Listed below are the density, minimum direct gap and mean nearest-neighbour distance of 10 crystals of two elements, as calculated in VASP 6.6.1 with r2SCAN+SOC.

| crystal | density (g/cm³) | minimum direct gap (eV) | mean nearest-neighbour distance (Å) |
|---|---|---|---|
| LiBr (rock salt) | 3.51 | 5.699 | 2.7391 |
| Ge3As4 (P-43m) | 5.27 | 0.401 | 2.4739 |
| AgBr (rock salt) | 6.45 | 3.019 | 2.8911 |
| Si3As4 (P-43m) | 4.22 | 0.709 | 2.3983 |
| LiCl (rock salt) | 2.11 | 7.260 | 2.5537 |
| Mg2Si (antifluorite) | 2.01 | 2.488 | 2.7401 |
| HfO2 (fluorite) | 10.97 | 4.343 | 2.1793 |
| TiO2 (fluorite) | 4.79 | 2.166 | 2.0788 |
| ZrO2 (fluorite) | 6.21 | 4.273 | 2.2041 |
| MgO (wurtzite) | 2.85 | 4.228 | 1.9684 |

The largest minimum direct gap in the table belongs to LiCl, at 7.260 eV, while the smallest is that of Ge3As4, at 0.401 eV. No clear connection between the minimum direct gap and the density can be discerned in these data. Although the minimum direct gap of HfO2 (4.343 eV) is close to that of ZrO2 (4.273 eV), the two differ markedly in density, with 10.97 g/cm³ and 6.21 g/cm³. The minimum direct gap increases monotonically along TiO2 2.166 eV, ZrO2 4.273 eV, HfO2 4.343 eV, a series in which one element descends a group of the periodic table.